### Overview of defect formation energy, maximum shift of a host atom and outward shift of the neighbours in point defects in crystals that contain antimony

The defect formation energy, maximum shift of a host atom and outward shift of the neighbours shown here for 18 point defects in crystals that contain antimony come from PBEsol calculations run in the unnamed plane-wave code.

```
crystal       crystal structure                                                                                                defect  defect formation energy (eV)  max. shift of a host atom (Å)  mean outward shift of neighbours (Å)
Cu3SbSe4                  I-42m                                                                   Cu-on-Sb antisite, cell of 32 atoms                           0.4                          0.247                                 -0.25
AlSb                      I-4m2                                 Al vacancy, +1.6% biaxial strain in the (001) plane, cell of 53 atoms                           2.5                          0.240                                 -0.23
AlGa2InSb4                 Pmm2  Ga-on-Sb antisite (next to 2 Al and 2 Ga), −1.6% biaxial strain in the (001) plane, cell of 32 atoms                           1.4                          0.192                                 -0.17
BaCaAu2Sb2                P-3m1                                                                          Au vacancy, cell of 23 atoms                           0.7                          0.204                                 -0.13
In4SbAs2P                  Cmmm                                       P-on-In antisite (next to 2 As, 2 P and 2 Sb), cell of 32 atoms                           0.5                          0.289                                 -0.12
Bi2Sb4Te9                     –                                                     Te vacancy (site 8 of 9), sheet, cell of 29 atoms                           1.3                          0.350                                 -0.10
Ba2LaSbO6                   R-3                                                                   Sb-on-La antisite, cell of 40 atoms                           5.9                          0.134                                 -0.07
BaZnSnSb2                Cmc2_1                                                                          Ba vacancy, cell of 29 atoms                           2.9                          0.182                                 -0.04
Ca3Ag3SbAs2               P-62m                                                                   Ag-on-Ca antisite, cell of 27 atoms                           3.0                          0.418                                 -0.04
Ge2BiSbTe5                   Cm                                                                          Bi vacancy, cell of 35 atoms                           1.3                          0.505                                 -0.02
YPtSb              half-Heusler                                                                    Sb-on-Y antisite, cell of 24 atoms                           3.3                          0.043                                 -0.02
ZnGeSb2                   I-42d                                                                          Sb vacancy, cell of 31 atoms                           1.6                          0.532                                 -0.02
AlIn5Sb6                   Pmm2                                                     In-on-Sb antisite (site 3 of 4), cell of 24 atoms                           1.3                          0.050                                 -0.02
LaScSb                   I4/mmm                                                                   Sb-on-Sc antisite, cell of 30 atoms                          -0.3                          0.305                                 -0.01
Mo6SbS8                     R-3                                                            S vacancy (next to 4 Mo), cell of 29 atoms                           1.7                          2.747                                  0.02
Zn2Ni2SbAs                 P4mm                                                                   Sb-on-As antisite, cell of 24 atoms                          -0.1                          0.110                                  0.09
Al2Ga3InSb6                  Cm                                                     Sb-on-Ga antisite (site 2 of 2), cell of 36 atoms                           1.6                          0.359                                  0.26
Al5Ga2Sb2As5                R3m                                                     Sb-on-Al antisite (site 3 of 5), cell of 42 atoms                           2.3                          0.308                                  0.27
```

The largest outward shift of the neighbours in the table belongs to the Sb-on-Al antisite in Al5Ga2Sb2As5 (0.27 Å), the smallest to the Cu-on-Sb antisite in Cu3SbSe4 (-0.25 Å). There is no clear link between maximum shift of a host atom and outward shift of the neighbours among these crystals. The 3 crystals that contain gallium have a mean outward shift of the neighbours of 0.12 Å, the others one of -0.06 Å. For the Sb-on-Sc antisite in LaScSb, maximum shift of a host atom is 0.305 Å and outward shift of the neighbours is -0.01 Å. For the Sb-on-Al antisite in Al5Ga2Sb2As5, maximum shift of a host atom is nearly the same at 0.308 Å, while outward shift of the neighbours is clearly different at 0.27 Å.